Volume per atom, density and formation energy for a set of crystals that contain hafnium

This table gathers calculated values of volume per atom, density and formation energy for 18 crystals that contain hafnium. The calculations used PBEsol and were run in VASP 6.6.1. The mean atomic mass is not a calculated result but follows directly from the formula.

| crystal | volume per atom (Å³) | density (g/cm³) | formation energy (eV/atom) | mean atomic mass (u) |
|---|---|---|---|---|
| HfV2O6 (C2) | 20.2 | 3.44 | -2.6372 | 41.8 |
| HfTiSi2S8 (I-4m2) | 19.6 | 3.80 | -0.9452 | 44.9 |
| Ba3HfSn2S9 (Cmmm) | 24.8 | 4.99 | -1.2908 | 74.4 |
| Zr2HfS6 (Immm) | 19.6 | 5.20 | -1.3267 | 61.5 |
| ZrHfSi2O8 (Imm2) | 10.2 | 6.15 | -3.0279 | 37.8 |
| YHfCu2Si4 (P4mm) | 16.1 | 6.55 | -0.5082 | 63.4 |
| HfTi2NbO8 (P422) | 10.1 | 6.79 | -3.0978 | 41.3 |
| Ba4Zr2HfSnO12 (P4/mmm) | 14.5 | 7.01 | -3.1605 | 61.0 |
| KLaHfSnO6 (P4/mmm) | 13.5 | 7.03 | -2.8228 | 57.1 |
| SrHf2SnO6 (Pmm2) | 13.9 | 7.90 | -3.0416 | 65.9 |
| HfNbO4 (P4/mmm) | 10.3 | 9.00 | -3.0236 | 55.9 |
| ScHfV2W2 (Imm2) | 16.9 | 11.38 | 0.0232 | 115.5 |
| Zr2Hf4CN5 (Cm) | 11.6 | 11.63 | -1.8430 | 81.5 |
| Hf2TaSiC2 (P3m1) | 13.6 | 11.99 | -0.8540 | 98.3 |
| Hf2NbN3 (I4/mmm) | 11.1 | 12.29 | -1.7420 | 82.0 |
| Hf8B3NO4 (R-3m) | 12.3 | 13.01 | -1.8339 | 96.1 |
| Hf5Ta (P-62m) | 20.9 | 14.23 | 0.0870 | 178.9 |
| HfTa3C2 (P6_3/mmc) | 14.1 | 14.65 | -0.5031 | 124.2 |

Among these crystals, Hf5Ta has the highest formation energy (0.0870 eV/atom) and Ba4Zr2HfSnO12 the lowest (-3.1605 eV/atom). As a general tendency, the formation energy is higher in crystals whose mean atomic mass is higher. An exception appears for SrHf2SnO6 and HfTiSi2S8, where SrHf2SnO6 has the higher mean atomic mass (65.9 u against 44.9 u) but a lower formation energy (-3.0416 eV/atom against -0.9452 eV/atom). We see the same departure for Hf8B3NO4 compared with YHfCu2Si4. The mean atomic mass is higher for Hf8B3NO4 (96.1 u against 63.4 u), yet the formation energy is lower for Hf8B3NO4 (-1.8339 eV/atom against -0.5082 eV/atom).